## Calculated values of work function, density of states near the Fermi level and surface energy across films with (10-10) faces

This data set lists the work function, density of states near the Fermi level and surface energy of 18 films with (10-10) faces, all calculated with PBEsol in Quantum ESPRESSO.

```
crystal,crystal structure,film,work function (eV),DOS within 0.2 eV of the Fermi level (states/eV per atom),surface energy (J/m²)
ZnCoTe2(10-10),P-3m1,14.5 Å,4.7,0.60,0.391
MnPdTe2(10-10),P-3m1,7.1 Å,4.7,0.57,0.521
PtTe2(10-10),CdI2 type,7.0 Å,4.9,0.19,0.542
NiS(10-10),NiAs type,8.8 Å,5.4,0.70,0.644
CaMg2(10-10),P6_3/mmc,5.4 Å,3.0,0.83,0.697
Mn2NiO3(10-10),P-3m1,5.3 Å,4.6,0.50,0.881
Si2C(10-10),P-3m1,5.5 Å,4.8,0.32,1.480
NbMnP2(10-10),P-3m1,5.6 Å,4.9,0.76,1.771
HfAl2(10-10),P6_3/mmc,13.5 Å,4.0,0.45,1.861
PdPtSi(10-10),P-62m,16.7 Å,5.0,0.24,1.876
MoN(10-10),P6_3/mmc,4.9 Å,4.6,0.50,2.203
TiWN2(10-10),P-3m1,4.9 Å,4.3,0.51,2.234
V2N3(10-10),P-3m1,7.2 Å,3.8,0.38,2.366
PtRh(10-10),R-3m,6.3 Å,5.3,1.78,2.424
RhB(10-10),NiAs type,8.7 Å,4.4,0.23,2.796
Ru2B3(10-10),P6_3/mmc,7.5 Å,5.1,0.40,2.903
VBe2(10-10),P6_3/mmc,3.8 Å,4.5,0.77,3.000
Ta2NbN3(10-10),P-62c,9.0 Å,4.6,0.52,3.473
```

No clear trend connects the density of states near the Fermi level with the surface energy here.